Minimum direct gap, formation energy and effective electron mass for a set of crystals of space group C2

The following values of minimum direct gap, formation energy and effective electron mass were calculated for 16 crystals of space group C2 with PBEsol, using the unnamed plane-wave code.

```
crystal,minimum direct gap (eV),formation energy (eV/atom),electron mass (mₑ)
CsCuH2O2,2.47,-0.9805,0.677
GaPSe2S2,1.82,-0.3495,0.645
AlGaCu2Te2Se2,0.40,-0.3724,0.064
ScPSe2S2,0.84,-0.7698,0.825
Na2Al2SeS3,3.23,-1.1671,0.264
SnSiO4,2.58,-2.0662,0.622
Ga3AsP2O12,3.91,-1.9598,0.569
LuYTa2O8,4.15,-3.3129,1.441
RbCuH2O2,2.37,-0.9705,0.779
K2Ag2SiGeO6,1.35,-1.5585,0.392
Li2Al2SeS3,3.20,-1.2310,0.422
Na3LiNb4O12,3.88,-2.5306,3.360
Li4ZrCO6,4.32,-2.2279,1.490
Cs2Ag2SiGeO6,1.62,-1.5628,0.417
Cd2Ge2AsP3,0.52,-0.0863,0.051
Li4HfCO6,4.33,-2.2348,1.578
```

As a rule, though with exceptions, the crystals with a higher formation energy have a smaller minimum direct gap. The tendency does not hold for CsCuH2O2 and K2Ag2SiGeO6. The formation energy of CsCuH2O2 is higher, -0.9805 eV/atom against -1.5585 eV/atom, but its minimum direct gap, 2.47 eV, is larger than that of K2Ag2SiGeO6, 1.35 eV. Averaged over the 4 crystals that contain lithium, the minimum direct gap is 3.93 eV, against 2.10 eV for the rest.